Calculations with rSCAN in GPAW gave the degrees of spin polarisation near the Fermi level of the 7 crystals of two elements shown below. Relaxation of the structures was done separately, with PBEsol, before the present calculations. Mean atomic mass is determined by the formula and was not calculated.

| crystal | degree of spin polarisation (%) | mean atomic mass (u) |
|---|---|---|
| Co3Se4 (C2/m) | 3.0 | 70.38 |
| CoGe (R-3m) | 23.1 | 65.78 |
| MnGe (P2_13) | 18.2 | 63.78 |
| Co3Mo (Cu3Au type) | 0.8 | 68.19 |
| MnFe (CsCl type) | 51.0 | 55.39 |
| Al7Co (P-6m2) | 14.2 | 30.98 |
| CoPd (R-3m) | 74.1 | 82.68 |

CoPd shows the highest degree of spin polarisation near the Fermi level of the set, 74.1 %, and Co3Mo the lowest, 0.8 %. The mean atomic mass and the degree of spin polarisation near the Fermi level show no evident connection here.